# Young's modulus and lattice parameter a of crystals with the cubic perovskite structure

PBEsol calculations in VASP supply the Young's modulus and lattice parameter a for the 9 crystals with the cubic perovskite structure of this table.

| crystal | Young's modulus (GPa) | a (Å) |
|---|---|---|
| SrSiO3 | 382 | 3.66 |
| SrGeO3 | 309 | 3.81 |
| MgTiO3 | 237 | 3.80 |
| SrSnO3 | 235 | 4.06 |
| CaZrO3 | 223 | 4.10 |
| SrPbO3 | 160 | 4.23 |
| BaLiF3 | 119 | 3.95 |
| KFeF3 | 79 | 4.08 |
| CsSnF3 | 48 | 4.71 |

As a rule, the Young's modulus is lower where the lattice parameter a is larger, with some exceptions. Compared with BaLiF3, CaZrO3 has the larger lattice parameter a (4.10 Å against 3.95 Å) and still the higher Young's modulus (223 GPa against 119 GPa). A mean Young's modulus of 258 GPa holds for the 6 crystals that contain oxygen, and one of 82 GPa for the others. The highest Young's modulus is found for SrSiO3 and the lowest for CsSnF3, with 382 GPa and 48 GPa. Down one group of the periodic table, the Young's modulus falls at every step: SrSiO3 382 GPa, SrGeO3 309 GPa, SrSnO3 235 GPa, SrPbO3 160 GPa.